### Point defects in crystals that contain potassium: distance to the site's neighbours and change in volume per atom

Below are the distance to the site's neighbours and change in volume per atom of 18 point defects in crystals that contain potassium. Each value was computed with SevenNet-l3i5 in SevenNet.

```
crystal      crystal structure                                                               defect  mean distance to neighbours (Å)  change in volume (%)
K2TaNbO6                    Pm                                                              16.7% P                           2.7458                 31.40
KLiTe                   P4/nmm  Pb-doped, +1.5% biaxial strain in the (001) plane, cell of 24 atoms                           3.1515                  4.64
KSnO3                     P4mm                                                               25% Pb                           2.1565                  2.37
KScO2                     R-3m                                                               25% Hf                           2.1359                  2.36
K2LiAlH6                  R-3m                                           Cd-doped, cell of 40 atoms                           2.0817                  2.20
KSn2Cl5                 I4/mcm                                           Rb-doped, cell of 32 atoms                           3.5496                  1.29
CsKAs2F12                  P-1                                                             16.7% Si                           1.7241                  1.27
KNb4O5F                 P4/mmm                                                                10% B                           2.1515                  1.20
KLaTa2O6                P4/mmm                                            F-doped, cell of 30 atoms                           2.1425                  1.03
K2O               antifluorite                                            F-doped, cell of 24 atoms                           2.9008                  0.45
KTaO3                   P4/mmm     N-doped, −1% biaxial strain in the (001) plane, cell of 30 atoms                           1.9505                  0.26
RbKAl2Ge2O8                 P3                                                              4.17% H                           1.7204                  0.12
KFeSe2                    C2/c                                           Co-doped, cell of 32 atoms                           2.3308                 -0.66
K5CuSb2                   R-3m                   14.3% Pb, +1.2% biaxial strain in the (0001) plane                           3.0583                 -0.81
KCd4P3                    R-3m                       25% Ag, −3% biaxial strain in the (0001) plane                           2.4621                 -0.83
KLaTi2O6                P4/mmm                                           Hf-doped, cell of 40 atoms                           2.5968                 -1.59
KI                   rock salt                                           Cl-doped, cell of 32 atoms                           3.3760                 -1.71
KSb2                      C2/m                                                             16.7% Sr                           3.7942                 -2.48
```

In this set of crystals, change in volume per atom and distance to the site's neighbours appear to be unrelated. Similar changes in volume per atom do not imply similar distances to the site's neighbours. Rb-doped KSn2Cl5 has a change in volume per atom of 1.29 % and CsKAs2F12 with 16.7% Si one of 1.27 %, yet their distances to the site's neighbours are 3.5496 Å and 1.7241 Å. The 3 crystals that contain tantalum have a mean change in volume per atom of 10.90 %. For the others the mean is 0.52 %. The change in volume per atom is largest for K2TaNbO6 with 16.7% P (31.40 %) and smallest for KSb2 with 16.7% Sr (-2.48 %).